Results for crystals of space group R3m: elastic constant C12, longitudinal speed of sound and mean nearest-neighbour distance

The table lists the elastic constant C12, longitudinal speed of sound and mean nearest-neighbour distance of 13 crystals of space group R3m, calculated with SevenNet-l3i5 in SevenNet.

```
crystal     C12 (GPa)  longitudinal speed of sound (km/s)  mean nearest-neighbour distance (Å)
Mg3Al2O6          147                                 8.5                               1.9364
ZrSiC2            109                                 7.1                               1.9932
Hf2Nb2CrC5        151                                 6.9                               2.2216
ZrVC              140                                 5.9                               2.1032
ScInCdO4          120                                 5.7                               2.1377
Co2NiIrSi8        137                                 5.7                               2.3105
GaInFeO4          107                                 5.6                               2.0227
Ta5AlSiC3         131                                 5.0                               2.3122
Cu2PtIr           205                                 4.5                               2.6231
Zn4CdTe4Se         31                                 3.5                               2.6455
AlIn4Sb5           30                                 3.3                               2.8157
GaInSb2            24                                 3.1                               2.7505
Hg7SeS6            39                                 3.0                               2.6080
```

Across the table, AlIn4Sb5 is at the top end of the mean nearest-neighbour distance range with 2.8157 Å, and Mg3Al2O6 is at the bottom end with 1.9364 Å. Ranked by mean nearest-neighbour distance, the crystals largely fall in the reverse order in longitudinal speed of sound, but the match is not exact. Hf2Nb2CrC5 is an exception to this: its mean nearest-neighbour distance is larger than that of GaInFeO4 (2.2216 Å against 2.0227 Å), yet its longitudinal speed of sound is higher (6.9 km/s against 5.6 km/s).